Results for crystals of space group P-3m1 that contain nitrogen: densities of states near the Fermi level

Below are 16 crystals of space group P-3m1 that contain nitrogen with their densities of states near the Fermi level. The values come from calculations with LDA, run in FLEUR. The crystal structures used here were relaxed beforehand with PBEsol. The mean atomic mass was not calculated with the other values. It is taken from the formula.

```
crystal   DOS within 0.2 eV of the Fermi level (states/eV per atom)  mean atomic mass (u)
ZrHf2CN2                                                       0.28                  81.4
TaMoN2                                                         0.39                  76.2
HfRu2N3                                                        0.62                  70.4
HfNb2N3                                                        0.41                  67.7
Zr2HfN3                                                        0.30                  67.2
VWN2                                                           0.48                  65.7
TiWN2                                                          0.22                  64.9
AlWN2                                                          0.23                  59.7
NbRuN2                                                         0.59                  55.5
NbMoN2                                                         0.38                  54.2
HfTi2N3                                                        0.35                  52.7
Nb2VN3                                                         0.60                  46.5
CrMoN2                                                         0.65                  44.0
VMoN2                                                          0.47                  43.7
TiNbN2                                                         0.38                  42.2
AlMoN2                                                         0.28                  37.7
```

At 0.65 states/eV per atom, the density of states near the Fermi level of CrMoN2 is the highest here. The density of states near the Fermi level of TiWN2, 0.22 states/eV per atom, is the lowest. No clear link between density of states near the Fermi level and mean atomic mass appears in these data.

The density of states near the Fermi level shows no steady trend along VMoN2 0.47 states/eV per atom, NbMoN2 0.38 states/eV per atom, TaMoN2 0.39 states/eV per atom, where one element moves down its group. The 3 crystals that contain tungsten have a mean density of states near the Fermi level of 0.31 states/eV per atom. The rest average 0.44 states/eV per atom.